For 18 crystals of space group Pm, the mean nearest-neighbour distance, Young's modulus and Debye temperature were calculated with PET-OMAD-S using UPET 0.3.1, and the results are given below.

| crystal | mean nearest-neighbour distance (Å) | Young's modulus (GPa) | elastic Debye temperature (K) |
|---|---|---|---|
| NbZn2BiN4 | 1.996 | 142 | 373.2 |
| AlGa3As2P2 | 2.381 | 102 | 364.2 |
| Ba4I7Cl | 3.376 | 20 | 118.2 |
| Li6WSiO8 | 1.782 | 93 | 473.1 |
| Mg2Zn2Te3S | 2.550 | 46 | 216.8 |
| Si5PbN8 | 1.766 | 235 | 648.8 |
| Si7GeC8 | 1.889 | 403 | 1031.6 |
| Mg3CdTe4 | 2.789 | 32 | 171.3 |
| Nb2SbAsO10 | 1.886 | 121 | 436.4 |
| Zr7HfC2N6 | 2.266 | 353 | 606.7 |
| TiPt3Si4 | 2.456 | 157 | 322.2 |
| Al3GaInB3N8 | 1.714 | 307 | 808.2 |
| Ga2InBAs4 | 2.293 | 98 | 317.5 |
| TaNb3Se6 | 2.566 | 106 | 280.2 |
| TaNbC2 | 2.129 | 313 | 495.9 |
| In3AgSbAsSe2 | 2.641 | 46 | 187.7 |
| PdPt3Ge4 | 2.484 | 141 | 269.8 |
| Al2Ga2SbN3 | 1.969 | 89 | 355.4 |

- The largest mean nearest-neighbour distance belongs to Ba4I7Cl, at 3.376 Å, while Al3GaInB3N8 has the smallest, at 1.714 Å.
- Crystals with a larger mean nearest-neighbour distance mostly have a lower Debye temperature.
- Zr7HfC2N6 goes against this tendency: its mean nearest-neighbour distance is larger than that of Nb2SbAsO10 (2.266 Å against 1.886 Å), yet its Debye temperature is higher (606.7 K against 436.4 K).
- Likewise, Si7GeC8 has a larger mean nearest-neighbour distance than Li6WSiO8 (1.889 Å and 1.782 Å), while its Debye temperature is higher, with 1031.6 K compared with 473.1 K.
- A similar mean nearest-neighbour distance does not mean a similar Debye temperature here: Si7GeC8 and Nb2SbAsO10 have 1.889 Å and 1.886 Å, but 1031.6 K and 436.4 K.